### Crystals that contain phosphorus: minimum direct gaps

For 11 crystals that contain phosphorus, I calculated minimum direct gaps with PBEsol+D3 in SIESTA 5.4.2, and the table collects them. For the structures themselves, a prior relaxation with PBE was used. The column for mean atomic mass doesn't depend on the calculations at all, only on the formula.

| crystal | minimum direct gap (eV) | mean atomic mass (u) |
|---|---|---|
| Al2GaPN2 (P2_1) | 2.580 | 30 |
| AlGa3P4 (Amm2) | 1.563 | 45 |
| Al3Ga2As2P3 (R3m) | 1.263 | 46 |
| AlGa2AsP2 (P3m1) | 1.138 | 51 |
| Zn3P2 (P4_2/nmc) | 0.403 | 52 |
| Ga2InP3 (Cmc2_1) | 1.073 | 58 |
| AlIn2P3 (P3m1) | 1.123 | 58 |
| AlInAsP (R3m) | 0.714 | 62 |
| Ga4As3P (R3m) | 0.474 | 67 |
| InP (zinc blende) | 0.460 | 73 |
| AlIn2As2P (P3m1) | 0.394 | 73 |

Al2GaPN2 has the largest minimum direct gap here (2.580 eV), and AlIn2As2P the smallest (0.394 eV). By and large, the minimum direct gap is smaller for crystals whose mean atomic mass is higher. Against the tendency, AlInAsP and Zn3P2 stand the other way round in minimum direct gap: AlInAsP has the higher mean atomic mass (62 u vs. 52 u), but a minimum direct gap of 0.714 eV, which is larger than 0.403 eV. Averaged over the 6 crystals that contain gallium, the minimum direct gap is 1.349 eV, compared with 0.619 eV for the rest.